### Table of volume per atom, minimum direct gap and formation energy for crystals that contain carbon

Listed here are 9 crystals that contain carbon with their volume per atom, minimum direct gap and formation energy. The values were calculated with rVV10, using VASP 6.6.1. The mean atomic mass is not a calculated result but follows directly from the formula.

```
crystal          structure  volume per atom (Å³)  minimum direct gap (eV)  mean atomic mass (u)  formation energy (eV/atom)
Se2C                rutile                  29.5                    1.967                  56.7                       0.696
Se2C                Pna2_1                  28.8                    2.011                  56.7                       0.679
H2C7S6                 P-1                  15.0                    0.982                  18.6                       0.194
H3CCl               P2_1/c                  11.9                    5.131                  10.1                      -0.324
SiH22C16Br6N2F2        P-1                  11.7                    2.024                  16.1                      -0.363
PbH9C3Cl            P2_1/m                  11.4                    3.377                  20.6                      -0.165
H3C4S               P2_1/c                  11.2                    2.505                  10.4                      -0.020
Si2CO6                  C2                  10.4                    6.061                  18.2                      -2.218
MgH6C2              P2_1/c                   8.4                    3.425                   6.0                      -0.158
```

There is a general tendency for the minimum direct gap to be smaller in crystals with a larger volume per atom. One exception is H3CCl: its volume per atom of 11.9 Å³ is larger than the 11.2 Å³ of H3C4S, but its minimum direct gap, 5.131 eV, is larger than that of H3C4S, 2.505 eV. Among the entries, 6 crystals contain hydrogen. Their mean volume per atom is 11.6 Å³, while that of the others is 22.9 Å³. Of the crystals listed, Se2C (rutile) has the largest volume per atom, at 29.5 Å³, and MgH6C2 the smallest, at 8.4 Å³. Although the volume per atom of H3CCl (11.9 Å³) is close to that of SiH22C16Br6N2F2 (11.7 Å³), the minimum direct gap is 5.131 eV for the one and 2.024 eV for the other.